Here we have 9 crystals of space group I4/mmm. Their mean nearest-neighbour distance and Debye temperature were computed with SevenNet-0, using SevenNet.

```
crystal        mean nearest-neighbour distance (Å)  elastic Debye temperature (K)
K2CdH4                                       2.202                          275.8
TiAu8                                        2.882                          103.5
Sr4As2O                                      2.760                          227.9
Ba4TiTa2FeO12                                2.151                          426.7
Sr4Sb2O                                      2.864                          195.2
Sr4P2O                                       2.697                          291.8
ThOs2Ge2                                     2.643                          168.8
Sr4Bi2O                                      2.892                          159.2
CsRb3I2Br2                                   3.627                           83.9
```

If you compare crystals two at a time, the one with the higher Debye temperature mostly has the smaller mean nearest-neighbour distance. The tendency does not hold for Sr4As2O compared with ThOs2Ge2. Although the Debye temperature of Sr4As2O is higher, at 227.9 K against 168.8 K, its mean nearest-neighbour distance of 2.760 Å is larger than the 2.643 Å of ThOs2Ge2. Taking the 5 crystals that contain oxygen on their own gives a mean Debye temperature of 260.2 K, against 158.0 K for the others. For the Debye temperature, the extremes are Ba4TiTa2FeO12 (426.7 K) and CsRb3I2Br2 (83.9 K). Here the Debye temperature decreases step by step as one element moves down its group: Sr4P2O 291.8 K, Sr4As2O 227.9 K, Sr4Sb2O 195.2 K, Sr4Bi2O 159.2 K.